**Computed volume per atom and lattice parameter b of selected crystals of space group Fmm2**

Listed are 7 crystals of space group Fmm2 with their volume per atom and lattice parameter b, as calculated by r2SCAN in the unnamed code.

```json
[
  {"crystal": "Ca2Ti2SO5", "volume per atom (Å³)": 13.989, "b (Å)": 8.5650},
  {"crystal": "CuAg6Pd5Sn4", "volume per atom (Å³)": 17.094, "b (Å)": 11.8687},
  {"crystal": "Ca2Ti2S5O", "volume per atom (Å³)": 18.645, "b (Å)": 9.7328},
  {"crystal": "Ba2CaTi4PbO12", "volume per atom (Å³)": 12.530, "b (Å)": 11.2568},
  {"crystal": "Ca2Zr2S3O3", "volume per atom (Å³)": 18.027, "b (Å)": 10.3193},
  {"crystal": "Ca2Hf2S3O3", "volume per atom (Å³)": 17.682, "b (Å)": 10.2141},
  {"crystal": "Ca2Ti2S3O3", "volume per atom (Å³)": 16.021, "b (Å)": 9.9476}
]
```

A clear connection between the lattice parameter b and the volume per atom is not apparent in these data. At the ends of the range of the volume per atom stand Ca2Ti2S5O (18.645 Å³) and Ba2CaTi4PbO12 (12.530 Å³). Steps down the group do not change the volume per atom monotonically, as the series Ca2Ti2S3O3 16.021 Å³, Ca2Zr2S3O3 18.027 Å³, Ca2Hf2S3O3 17.682 Å³ shows.